**Computed volume per atom and density for a set of crystals of space group P-3m1**

Here we compare 10 crystals of space group P-3m1 in terms of their volume per atom and density. The values were computed with PET-OMat-S, using UPET. The mean atomic mass is not a result of the calculations. It follows directly from the chemical formula.

```
crystal,volume per atom (Å³),density (g/cm³),mean atomic mass (u)
MnNiP2,12.6,5.798,44
Ta4V6SiGe,14.9,10.470,94
Ho2SeO2,17.2,8.491,88
AuPd3Sn2,17.8,11.686,126
TiAl3Ni2,13.9,4.898,41
MgZn2N2,11.2,5.405,37
Pb3TeSe2,31.8,7.905,151
Hf2TiO6,10.4,8.876,56
Cs2MnAuCl6,30.5,3.982,73
Al6CoNiRu,15.7,4.461,42
```

There is a general tendency for the mean atomic mass to be higher where the volume per atom is larger. One exception is TiAl3Ni2: its volume per atom of 13.9 Å³ is larger than that of Hf2TiO6 (10.4 Å³), but its mean atomic mass, 41 u, is lower than the 56 u of Hf2TiO6. In this set, no crystal exceeds Pb3TeSe2 in volume per atom (31.8 Å³), and none falls below Hf2TiO6 (10.4 Å³).